Calculations with r2SCAN in VASP 6.6.1 provided the outward shift of the neighbours, defect formation energy, maximum atomic spin moment and maximum gap near the Fermi level of the 9 point defects in crystals that contain oxygen listed here.

| crystal | crystal structure | defect | mean outward shift of neighbours (Å) | defect formation energy (eV) | max. spin moment of an atom (μB) | max. gap near the Fermi level (eV) |
|---|---|---|---|---|---|---|
| TiVO3 | R3c | Ti vacancy, cell of 39 atoms | 0.19 | 4.8 | 2.138 | 0.22 |
| Zn2Ni3O8 | P6_3mc | Ni-on-Zn antisite (6-fold site), cell of 26 atoms | -0.06 | 0.4 | 1.425 | 0.26 |
| HfTi3O8 | Cm | Ti vacancy (site 1 of 3), cell of 35 atoms | 0.08 | 16.6 | 0.711 | 1.31 |
| MgZn3O4 | P3m1 | Zn vacancy (site 1 of 3), cell of 31 atoms | 0.18 | 6.1 | 0.389 | 1.68 |
| MgCr2O4 | I4_1/amd | O vacancy, cell of 27 atoms | -0.04 | 5.7 | 3.034 | 1.85 |
| SrTiO3 | cubic perovskite | Ti vacancy, cell of 34 atoms | 0.16 | 16.4 | 0.390 | 2.22 |
| BaTiO3 | Amm2 | Ti-on-Ba antisite, cell of 30 atoms | -0.05 | 3.3 | 1.235 | 2.47 |
| Sr2ZrTiO6 | I4/m | Ti-on-Sr antisite, cell of 30 atoms | -0.06 | 3.2 | 0.921 | 2.64 |
| Na2TaNbO6 | C2 | Na vacancy (site 2 of 2), cell of 29 atoms | -0.03 | 5.2 | 0.159 | 4.18 |

The defect formation energy and the outward shift of the neighbours tend to rise together: a higher defect formation energy usually comes with a larger outward shift of the neighbours. The Ti vacancy in HfTi3O8 and the Ti vacancy in TiVO3 run against this tendency. The defect formation energy is 16.6 eV for the Ti vacancy in HfTi3O8 and 4.8 eV for the Ti vacancy in TiVO3, but the outward shift of the neighbours of the Ti vacancy in HfTi3O8, 0.08 Å, is smaller than that of the Ti vacancy in TiVO3, 0.19 Å.

Energies of the neutral defects are referenced to the pure elements, with which atoms are exchanged.